**Maximum shift of a host atom, outward shift of the neighbours and defect formation energy across point defects in crystals that contain indium**

I ran PBE calculations in VASP for 13 point defects in crystals that contain indium. The table gives their maximum shift of a host atom, outward shift of the neighbours and defect formation energy.

| crystal | crystal structure | defect | max. shift of a host atom (Å) | mean outward shift of neighbours (Å) | defect formation energy (eV) |
|---|---|---|---|---|---|
| Al4InCuS8 | R3m | S vacancy (next to 3 Al and 1 In), cell of 27 atoms | 1.4 | -0.12 | 2.81 |
| InAu2BiSb2 | R3m | Sb vacancy (10-fold site), cell of 23 atoms | 0.9 | -0.12 | 0.29 |
| Ga3InO6 | Cm | Ga vacancy (site 1 of 3), cell of 29 atoms | 0.8 | 0.31 | 8.61 |
| AlGa6InN8 | P-42m | Ga vacancy (site 1 of 3), cell of 31 atoms | 0.2 | 0.24 | 6.79 |
| Ga3InN4 | Pm | N vacancy (site 4 of 4), cell of 31 atoms | 0.2 | -0.07 | 1.88 |
| TaInSi2O8 | I-4m2 | Si vacancy (site 2 of 2), cell of 35 atoms | 0.2 | 0.08 | 13.93 |
| ScInN2 | Amm2 | In vacancy (site 2 of 3), cell of 23 atoms | 0.2 | 0.10 | 4.15 |
| GaIn3O6 | R3 | Ga-on-In antisite (site 2 of 3), cell of 40 atoms | 0.2 | -0.12 | -0.42 |
| In2SbP | P3m1 | P-on-In antisite (next to 1 P and 3 Sb), cell of 36 atoms | 0.2 | -0.12 | 1.42 |
| GaIn3Sb2As2 | P-4m2 | Ga-on-In antisite (next to 4 As), cell of 32 atoms | 0.1 | -0.13 | -0.01 |
| MnIn2FeO6 | P-6m2 | O vacancy (next to 3 Mn), cell of 29 atoms | 0.1 | 0.12 | 3.42 |
| In8As7P | R3 | P-on-As antisite (site 2 of 3), cell of 32 atoms | 0.1 | -0.07 | 0.06 |
| AlGaIn2As4 | Pmm2 | As-on-In antisite, cell of 32 atoms | 0.0 | -0.02 | 1.53 |

The Si vacancy in TaInSi2O8 has the highest defect formation energy in the table, at 13.93 eV. The Ga-on-In antisite in GaIn3O6 has the lowest, at -0.42 eV. Crystals with a larger outward shift of the neighbours mostly have a higher defect formation energy as well. It is a tendency, not a strict rule. Against this, the P-on-As antisite in In8As7P has a larger outward shift of the neighbours than the S vacancy in Al4InCuS8 (-0.07 Å against -0.12 Å). Its defect formation energy, 0.06 eV, is lower than that of the S vacancy in Al4InCuS8, 2.81 eV. A further case is the Ga vacancy in AlGa6InN8 next to the Si vacancy in TaInSi2O8. The outward shift of the neighbours is 0.24 Å for the Ga vacancy in AlGa6InN8 and 0.08 Å for the Si vacancy in TaInSi2O8, which makes it larger for the Ga vacancy in AlGa6InN8. The defect formation energy of the Ga vacancy in AlGa6InN8, at 6.79 eV, is still lower than that of the Si vacancy in TaInSi2O8, at 13.93 eV. 4 crystals in the table contain oxygen. Their mean defect formation energy is 6.38 eV, against 2.10 eV for the others.